Results for crystals of two elements: volume per atom and bulk modulus

The table below covers 14 crystals of two elements. Its columns give the volume per atom and bulk modulus. None of these values was measured. They come from optB88-vdW calculations in SIESTA.

```
crystal,structure,volume per atom (Å³),bulk modulus (GPa)
SrPb3,Cu3Au type,32.40,35.8
CdSe,zinc blende,29.63,50.2
NaBi,P4/mmm,29.07,29.4
ScBi,rock salt,27.23,61.8
Na2Zn,I4/mcm,25.20,21.7
WSe2,P6_3/mmc,21.31,52.6
CdO,zinc blende,16.82,101.1
Cu2O,Pn-3m,13.27,113.8
MnNi,CsCl type,12.35,151.9
IrO2,I4_1/amd,12.29,212.3
ZrO2,P4_2/nmc,11.50,173.6
HfO2,P4_2/nmc,11.28,185.8
ZnO,rock salt,9.95,205.2
IrO2,Pa-3,9.90,303.2
```

In most cases a higher bulk modulus goes with a smaller volume per atom. Compare CdSe with Na2Zn. The bulk modulus is 50.2 GPa for CdSe and 21.7 GPa for Na2Zn. By the tendency, you would expect the opposite of what we find: the volume per atom of CdSe is larger, 29.63 Å³ against 25.20 Å³.

IrO2 (I4_1/amd) and HfO2 are another exception. IrO2 (I4_1/amd) has the higher bulk modulus (212.3 GPa against 185.8 GPa). Yet its volume per atom is larger: 12.29 Å³ against 11.28 Å³. The volume per atom spans a range from 9.90 Å³ for IrO2 (Pa-3) to 32.40 Å³ for SrPb3. The mean volume per atom is 12.14 Å³ for the 7 crystals that contain oxygen. It is 25.31 Å³ for all the others.